## Crystals of space group R3m that contain carbon: elastic constant C11 and lattice parameter a

Below are 8 crystals of space group R3m that contain carbon with their elastic constant C11 and lattice parameter a. All values come from PET-OMAD-S calculations run in UPET 0.3.1.

```
crystal    C11 (GPa)   a (Å)
TiMoCN        481.67  3.0063
TiNbSiC       269.48  3.0429
SiSn3C6       114.72  3.0626
TaNbVC2       419.71  3.0632
HfVCN         485.63  3.0702
HfVMoC2       408.35  3.0778
TaSi4C5       413.86  3.1238
Ta3GeSnC3     218.42  3.3387
```

We see no clear link between the elastic constant C11 and the lattice parameter a among these crystals. Crystals that contain tantalum (3 of them) average 3.1752 Å in lattice parameter a, compared with 3.0520 Å for the remaining entries. The lattice parameter a is largest for Ta3GeSnC3 and smallest for TiMoCN, with values of 3.3387 Å and 3.0063 Å.